**Results for crystals that contain titanium: minimum direct gap and maximum atomic spin moment**

The following table lists 6 crystals that contain titanium together with their minimum direct gap and maximum atomic spin moment, values that were obtained from PBE+U calculations carried out in SIESTA 5.4.2. Structural relaxation had been performed earlier with PBEsol, and the resulting crystal structures were used as they were. The column of mean atomic masses stands apart from the rest, as these values follow from the formula rather than from the calculations.

| crystal | structure | mean atomic mass (u) | minimum direct gap (eV) | max. spin moment of an atom (μB) |
|---|---|---|---|---|
| ZrTiMn2O6 | R3 | 34.5 | 2.7 | 4.5 |
| TiMnO3 | R-3 | 30.2 | 2.4 | 4.5 |
| TiFe2O5 | Cmcm | 29.9 | 2.4 | 4.1 |
| CaTiFe2O6 | R3 | 29.6 | 2.1 | 4.1 |
| SrTiFe2O6 | R3 | 34.3 | 2.0 | 4.1 |
| BaTiFe2O6 | R3 | 39.3 | 1.9 | 4.1 |

Of all the crystals listed, ZrTiMn2O6 shows the largest minimum direct gap (2.7 eV), while the smallest minimum direct gap belongs to BaTiFe2O6 (1.9 eV). Looking across the table, the minimum direct gap is mostly larger where the maximum atomic spin moment is larger, even if this does not hold for every pair of crystals. Each step down the group in the series CaTiFe2O6 2.1 eV, SrTiFe2O6 2.0 eV, BaTiFe2O6 1.9 eV brings a decrease in the minimum direct gap.